Calculated mean nearest-neighbour distance, minimum optical phonon frequency and elastic constant C11 for crystals that contain sulfur

I calculated the mean nearest-neighbour distance, minimum optical phonon frequency and elastic constant C11 for 9 crystals that contain sulfur with MACE-MPA-0, using MACE, and put the results in the table below.

| crystal | mean nearest-neighbour distance (Å) | min. optical phonon at Γ (cm⁻¹) | C11 (GPa) |
|---|---|---|---|
| VAgS3 (R3c) | 2.295 | 58.64 | 105.5 |
| Mg3Cu5SeS7 (P3m1) | 2.336 | 20.47 | 86.4 |
| GaAuS2 (P3m1) | 2.339 | 24.31 | 65.0 |
| AlGaIn2S6 (P-6m2) | 2.451 | −83.55 | 119.6 |
| Zn3TeSeS (P3m1) | 2.455 | 39.82 | 85.4 |
| Zn2Hg2SeS3 (P3m1) | 2.471 | 23.55 | 78.9 |
| CrAuS2 (P-3m1) | 2.520 | −78.57 | 104.7 |
| BePbS2 (R-3m) | 2.555 | −252.14 | 50.0 |
| SrGeS3 (cubic perovskite) | 2.607 | −109.39 | 111.6 |

As a rule, a larger mean nearest-neighbour distance goes along with a lower minimum optical phonon frequency in this table, though it doesn't hold for every pair. Zn3TeSeS doesn't fit that tendency. Its mean nearest-neighbour distance is larger than that of Mg3Cu5SeS7 (2.455 Å against 2.336 Å), yet its minimum optical phonon frequency is higher (39.82 cm⁻¹ against 20.47 cm⁻¹). If you see negative values among the phonon frequencies below, read them as imaginary frequencies. They tell you the structure isn't stable as it stands. Calculations of this kind can't show whether all of these crystals can be made. A few of them exist only on paper so far.